Here we collect the surface energy and mean nearest-neighbour distance of 9 films with (11-20) faces. The values come from calculations with PET-OMat-S, run in UPET 0.3.1.

\begin{tabular}{lrrrr}
\hline
crystal & crystal structure & film & surface energy (J/m²) & mean nearest-neighbour distance (Å) \\
\hline
TiWCN(11-20) & P3m1 & 8.7 Å & 2.911 & 2.0873 \\
MnCo(11-20) & WC type & 7.3 Å & 2.766 & 2.4159 \\
FeCo2(11-20) & P-6m2 & 7.3 Å & 2.370 & 2.3567 \\
ScInN2(11-20) & R-3m & 8.1 Å & 1.961 & 2.1924 \\
MgZnO2(11-20) & P3m1 & 6.6 Å & 1.120 & 1.9292 \\
CoNiSi2As2(11-20) & R3m & 4.1 Å & 0.792 & 2.2871 \\
AlInAsP(11-20) & P3m1 & 6.1 Å & 0.594 & 2.4278 \\
GaInAs2(11-20) & P3m1 & 8.4 Å & 0.387 & 2.5202 \\
In5As4P(11-20) & R3m & 4.3 Å & 0.385 & 2.5962 \\
\hline
\end{tabular}

Of all crystals here, TiWCN(11-20) has the highest surface energy, with 2.911 J/m². At the other end is In5As4P(11-20), with 0.385 J/m². In most cases, a higher surface energy comes with a smaller mean nearest-neighbour distance. MnCo(11-20) and MgZnO2(11-20) break the pattern. The surface energy is 2.766 J/m² for MnCo(11-20) and 1.120 J/m² for MgZnO2(11-20). The mean nearest-neighbour distance is 2.4159 Å for MnCo(11-20) and 1.9292 Å for MgZnO2(11-20), so that of MnCo(11-20) is larger. We can split the table in two. The 4 crystals that contain arsenic average 0.539 J/m² in surface energy. The others average 2.226 J/m².